**Single layers: ionisation energy, minimum direct gap and energy above the bulk**

The table below gives the ionisation energy, minimum direct gap and energy above the bulk of 8 single layers, calculated with rev-vdW-DF2 in VASP 6.6.1.

| crystal | ionisation energy (eV) | minimum direct gap (eV) | energy above the bulk (J/m²) |
|---|---|---|---|
| SiH | 5.3 | 2.40 | 0.2 |
| Sb4Te5Se | 5.1 | 0.87 | 0.4 |
| PtO2 | 7.2 | 2.11 | 0.4 |
| ZnCdH4O4 | 4.4 | 2.07 | 0.5 |
| WS2 | 5.9 | 1.89 | 0.4 |
| PbSeO3 | 6.2 | 3.71 | 0.7 |
| CaCl2 | 8.3 | 6.00 | 0.2 |
| Tl4O3 | 4.8 | 1.29 | 0.3 |

There is a general tendency for the ionisation energy to be higher where the minimum direct gap is larger, although the pattern is not strict. ZnCdH4O4 and Sb4Te5Se illustrate an exception: the minimum direct gap of ZnCdH4O4 (2.07 eV) is larger than that of Sb4Te5Se (0.87 eV), but the ionisation energy of ZnCdH4O4 (4.4 eV) is lower than that of Sb4Te5Se (5.1 eV). In terms of minimum direct gap, CaCl2 (6.00 eV) and Sb4Te5Se (0.87 eV) mark the two ends of the range.